Change in volume per atom and maximum gap near the Fermi level for point defects in crystals that contain sulfur

Below are change in volume per atom and maximum gap near the Fermi level for 9 point defects in crystals that contain sulfur. The values were computed with PBE+D3(BJ), using VASP 6.6.1.

<table>
<tr><th>crystal</th><th>crystal structure</th><th>defect</th><th>change in volume (%)</th><th>max. gap near the Fermi level (eV)</th></tr>
<tr><td>Al4Se3S</td><td>P3m1</td><td>Fe-doped, cell of 32 atoms</td><td>-1.244</td><td>0.23</td></tr>
<tr><td>SbSI</td><td>Pnma</td><td>Mg-doped, cell of 24 atoms</td><td>-0.747</td><td>1.62</td></tr>
<tr><td>WMoTe2S2</td><td>P3m1</td><td>Sb-doped, cell of 24 atoms</td><td>-0.312</td><td>0.33</td></tr>
<tr><td>WMoSeS3</td><td>P3m1</td><td>Cl-doped, cell of 36 atoms</td><td>-0.146</td><td>0.42</td></tr>
<tr><td>Sn4Se7S</td><td>P3m1</td><td>Cl-doped, cell of 36 atoms</td><td>0.518</td><td>0.33</td></tr>
<tr><td>ZrSnS4</td><td>P3m1</td><td>6.25% Sb</td><td>0.835</td><td>0.32</td></tr>
<tr><td>Sb2Te2S</td><td>R3m</td><td>Cl-doped, cell of 35 atoms</td><td>1.228</td><td>0.30</td></tr>
<tr><td>Mo4Se3S5</td><td>P3m1</td><td>Bi-doped, cell of 36 atoms</td><td>3.183</td><td>0.49</td></tr>
<tr><td>Mo2TeSe2S</td><td>P3m1</td><td>12.5% Sb</td><td>3.533</td><td>0.29</td></tr>
</table>

Mg-doped SbSI has the largest maximum gap near the Fermi level in the table (1.62 eV), Fe-doped Al4Se3S the smallest (0.23 eV). Maximum gap near the Fermi level and change in volume per atom show no clear relation in this table.